Calculated gap between filled and empty levels and maximum atomic spin moment for point defects in crystals that contain oxygen

What follows are calculated gap between filled and empty levels and maximum atomic spin moment for 12 point defects in crystals that contain oxygen. I did the calculations in VASP 6.6.1 at the DD-RSH-CAM level. Before these calculations I had relaxed the crystal structures with r2SCAN.

| crystal | crystal structure | defect | gap between filled and empty levels (eV) | max. spin moment of an atom (μB) |
|---|---|---|---|---|
| BiFeO3 | R3c | Pd-doped, cell of 30 atoms | 0.000 | 4.34 |
| Al2O3 | R-3c | Au-doped, cell of 40 atoms | 5.031 | 0.95 |
| Ba2TaBiO6 | R-3 | W-doped, cell of 40 atoms | 2.158 | 0.77 |
| Ga4CdO7 | C2/c | Hg-doped, cell of 24 atoms | 3.702 | 0.70 |
| Mg2SiO4 | Cmc2_1 | B-doped, cell of 42 atoms | 5.821 | 0.68 |
| LiTaO3 | R3c | Al-doped, cell of 40 atoms | 2.406 | 0.58 |
| SrTiO3 | cubic perovskite | In-doped, cell of 40 atoms | 1.606 | 0.57 |
| V2O5 | Pmmn | Ru-doped, cell of 28 atoms | 3.385 | 0.50 |
| MgO | rock salt | As-doped, cell of 54 atoms | 2.186 | 0.40 |
| BaAl2O4 | P6_322 | P-doped, cell of 42 atoms | 2.784 | 0.36 |
| LiNbO3 | R3c | 7.14% Te | 1.784 | 0.25 |
| In2CdO4 | spinel | 6.25% Mg | 1.343 | 0.15 |

The spread in maximum atomic spin moment is set by Pd-doped BiFeO3, at 4.34 μB, and In2CdO4 with 6.25% Mg, at 0.15 μB. As far as I can tell, knowing the maximum atomic spin moment of a crystal in this set tells you little about its gap between filled and empty levels.